Point defects in crystals that contain cobalt, calculated maximum shift of a host atom and outward shift of the neighbours

The table lists the maximum shift of a host atom and outward shift of the neighbours of 14 point defects in crystals that contain cobalt. All values were calculated with PBEsol in VASP.

\begin{tabular}{lrrrr}
\hline
crystal & crystal structure & defect & max. shift of a host atom (Å) & mean outward shift of neighbours (Å) \\
\hline
CoAs2 & P2\_1/c & As vacancy (site 2 of 2), cell of 35 atoms & 0.139 & 0.06 \\
TaNbCo4 & F-43m & Nb-on-Co antisite, cell of 24 atoms & 0.115 & 0.03 \\
CoNiSi2 & Pmm2 & Ni-on-Co antisite, cell of 32 atoms & 0.051 & 0.01 \\
CoIrSi4 & R-3m & Si vacancy (10-fold site), cell of 23 atoms & 0.189 & 0.01 \\
FeCo & P4/mmm & Fe-on-Co antisite, −3.6\% biaxial strain in the (001) plane, cell of 32 atoms & 0.008 & 0.00 \\
HfCo4Mo & F-43m & Co-on-Mo antisite, cell of 24 atoms & 0.118 & -0.01 \\
CoSi2 & fluorite & Co vacancy, cell of 23 atoms & 0.023 & -0.02 \\
TaCo4Mo & F-43m & Co-on-Mo antisite, cell of 24 atoms & 0.112 & -0.03 \\
Co3NiSi8 & Pm-3m & Co vacancy, cell of 23 atoms & 0.030 & -0.03 \\
CoCu & WC type & Cu vacancy, cell of 35 atoms & 0.042 & -0.03 \\
Hf2CoAuSn2 & R3m & Hf vacancy (10-fold site), cell of 23 atoms & 0.114 & -0.04 \\
InCo3SnS2 & R-3m & S-on-Sn antisite, cell of 28 atoms & 0.192 & -0.05 \\
TaCo3 & Cu3Au type & Ta vacancy, cell of 31 atoms & 0.102 & -0.10 \\
FeCo2WSb2 & Pmma & Sb vacancy (next to 5 Co, 4 Fe and 2 W), cell of 23 atoms & 1.119 & -0.40 \\
\hline
\end{tabular}

Sorting by maximum shift of a host atom does not sort the outward shift of the neighbours in any clear way. The outward shift of the neighbours is largest for the As vacancy in CoAs2 and smallest for the Sb vacancy in FeCo2WSb2. The two values are 0.06 Å and -0.40 Å.